Below are calculated density and volume per atom for 11 elemental crystals. The method throughout is PBE, and the code is the unnamed code.

```
crystal  structure  density (g/cm³)  volume per atom (Å³)
C              bcc              3.0                   6.7
Ni            Ia-3              7.0                  14.0
Os             P-1             22.1                  14.3
Si          P4/mmm              2.9                  16.2
Ir            P6_2             19.5                  16.4
W            Pm-3m             16.6                  18.3
Re            Ia-3             15.3                  20.2
Zr          I4/mmm              6.6                  22.9
Tl            Immm             10.8                  31.4
Gd             fcc              7.9                  32.9
Bi          P4/mmm              9.8                  35.3
```

Plotting the volume per atom against the density for this set gives no clear pattern. Density is the mean atomic mass divided by the volume per atom. With the mass in u and the volume in Å³, multiplying by 1.6605 gives the density in g/cm³. The largest volume per atom belongs to Bi, with 35.3 Å³, and the smallest volume per atom to C, with 6.7 Å³.